# Effective hole mass and band gap across a set of crystals of three elements

For 11 crystals of three elements we list here the effective hole mass and band gap, which were obtained from calculations with LDA, carried out in Quantum ESPRESSO 7.5. All structures had first been relaxed with PBE+D3(BJ), and the present calculations were carried out on these relaxed structures. The mean atomic mass is listed alongside the calculated values, although it follows simply from the composition given by the formula.

```
crystal  structure  hole mass (mₑ)  band gap (eV)  mean atomic mass (u)
MgB2Br8      P-3m1           2.922            2.0                    62
AlGaO3         R3m           1.222            1.9                    29
SbAsI6          R3           0.855            1.8                   120
LiIO4       I4_1/a           3.080            1.5                    33
Pd3P2S8      P-3m1           1.210            1.4                    49
ZnHgI4       P-4m2           0.502            1.3                   129
HfTiI8          P2           0.538            0.9                   124
WMo3S8        Imm2           0.689            0.7                    61
W2TeS3      Pmc2_1           0.836            0.7                    99
MoTeSe          Cm           1.346            0.4                   101
Sb2Te2S        R3m           0.250            0.4                   106
```

Among these crystals the effective hole mass is largest for LiIO4, at 3.080 mₑ, and smallest for Sb2Te2S, at 0.250 mₑ. Comparing the mean atomic mass with the effective hole mass, one finds that a higher mean atomic mass goes with a smaller effective hole mass in most of the table. Compare MoTeSe and WMo3S8. Although the mean atomic mass of MoTeSe is higher (101 u against 61 u), its effective hole mass (1.346 mₑ) is larger than the 0.689 mₑ of WMo3S8.